The table below lists the mean nearest-neighbour distance and surface energy of 8 films with (010) faces. All values were calculated with PET-OMAD-S in UPET 0.3.1.

| crystal | crystal structure | film | mean nearest-neighbour distance (Å) | surface energy (J/m²) |
|---|---|---|---|---|
| InSn(010) | C2/m | 10.1 Å | 3.172 | 0.5 |
| LiGaS2(010) | Pna2_1 | 7.9 Å | 2.251 | 0.5 |
| ReSb4(010) | P-1 | 19.4 Å | 2.625 | 0.6 |
| GaAlP2(010) | Pmc2_1 | 6.7 Å | 2.304 | 0.9 |
| NbSb2(010) | C2/m | 3.6 Å | 2.675 | 1.3 |
| TiIrSi2(010) | Pmc2_1 | 4.7 Å | 2.412 | 1.5 |
| PtSi(010) | Pnma | 7.2 Å | 2.375 | 1.7 |
| WMo2(010) | Cmmm | 6.6 Å | 2.658 | 3.3 |

If we compare mean nearest-neighbour distance and surface energy, no consistent pattern emerges in this set. Of the crystals in the table, InSn(010) has the largest mean nearest-neighbour distance, 3.172 Å, and LiGaS2(010) has the smallest, 2.251 Å.